## Calculated volume per atom, density and formation energy of crystals that contain zirconium

The volume per atom, density and formation energy shown here for 16 crystals that contain zirconium come from SevenNet-0 calculations run in SevenNet. The mean atomic mass isn't a calculated result. It follows directly from the formula.

| crystal | structure | volume per atom (Å³) | density (g/cm³) | formation energy (eV/atom) | mean atomic mass (u) |
|---|---|---|---|---|---|
| ZrAl2PbSe6 | I-42m | 22.9 | 5.98 | -0.66 | 83 |
| ZrNi | CsCl type | 16.6 | 7.49 | -0.34 | 75 |
| Zr3HfSi4 | Pm | 17.7 | 6.63 | -0.91 | 71 |
| Ba3ZrHf2O9 | P4/mmm | 15.0 | 7.40 | -3.37 | 67 |
| BaZrS3 | Pnma | 25.5 | 4.22 | -1.82 | 65 |
| Zr2SnPbO6 | P4/mmm | 14.8 | 6.77 | -2.35 | 60 |
| SrZr2PbO6 | Pmm2 | 15.0 | 6.33 | -2.85 | 57 |
| ZrHf2GeO8 | Cm | 14.1 | 6.37 | -2.99 | 54 |
| NaZr2BiO6 | P4mm | 15.0 | 5.65 | -2.53 | 51 |
| ZrNbSi4 | P2/c | 15.7 | 5.21 | -0.55 | 49 |
| ZrVCN | R3m | 10.8 | 6.49 | -0.97 | 42 |
| ZrNF | P-43m | 12.4 | 5.55 | -2.36 | 41 |
| ZrO2 | P4_2/mnm | 13.3 | 5.11 | -3.33 | 41 |
| ZrGeO4 | Pmma | 12.9 | 4.87 | -2.42 | 38 |
| ZrGeO4 | Pmmm | 11.7 | 5.39 | -2.38 | 38 |
| BaZrAl2O6 | R32 | 11.1 | 5.64 | -2.88 | 38 |

There is a general tendency here: the volume per atom is mostly larger where the mean atomic mass is higher. Zr2SnPbO6 and ZrNbSi4 go against the trend. With 60 u against 49 u, Zr2SnPbO6 has the higher mean atomic mass, yet its volume per atom of 14.8 Å³ is smaller than the 15.7 Å³ of ZrNbSi4.

The same happens with ZrVCN and ZrGeO4 (Pmma): ZrVCN has the higher mean atomic mass, 42 u versus 38 u, while its volume per atom is smaller, 10.8 Å³ versus 12.9 Å³. The mean volume per atom is 13.7 Å³ across the 9 crystals that contain oxygen, compared with 17.4 Å³ across the others.